## Results for films that contain nitrogen: minimum direct gap and electron affinity

For each of 11 films that contain nitrogen, we calculated the minimum direct gap and electron affinity with LDA, using VASP, and the results are collected in the table below. Before these calculations, the structures had been relaxed with another method, PBEsol.

| crystal | crystal structure | film | minimum direct gap (eV) | electron affinity (eV) |
|---|---|---|---|---|
| NaPN2(110) | I-42d | 8.8 Å | 2.89 | 2.62 |
| Al5GaN6(10-10) | – | 9 Å, Al at the surface | 2.81 | 3.32 |
| GaAlN2(11-20) | P3m1 | 6.3 Å | 2.23 | 3.93 |
| ScAlN2(11-20) | P3m1 | 5.0 Å | 1.79 | 2.88 |
| Ge2SiN4(010) | P2_1/m | 6.0 Å | 1.45 | 5.04 |
| ScAl2InN4(11-20) | P3m1 | 8.3 Å | 1.40 | 3.68 |
| Sc2InN3(110) | I4/mmm | 6.8 Å | 1.27 | 3.13 |
| Li4NCl(11-20) | R-3m | 3.6 Å | 0.88 | 2.16 |
| YSc3InN5(110) | I4mm | 4.6 Å | 0.79 | 2.79 |
| GaInN2(11-20) | – | 8 Å, In at the surface | 0.72 | 5.01 |
| InN(110) | zinc blende | 7.1 Å | 0.66 | 4.99 |

NaPN2(110) stands out with the largest minimum direct gap in the table (2.89 eV), while the smallest minimum direct gap belongs to InN(110) (0.66 eV). We looked for a connection between electron affinity and minimum direct gap in these data but found none that is clear. The 5 crystals that contain indium have a mean minimum direct gap of 0.97 eV, while the rest average 2.01 eV.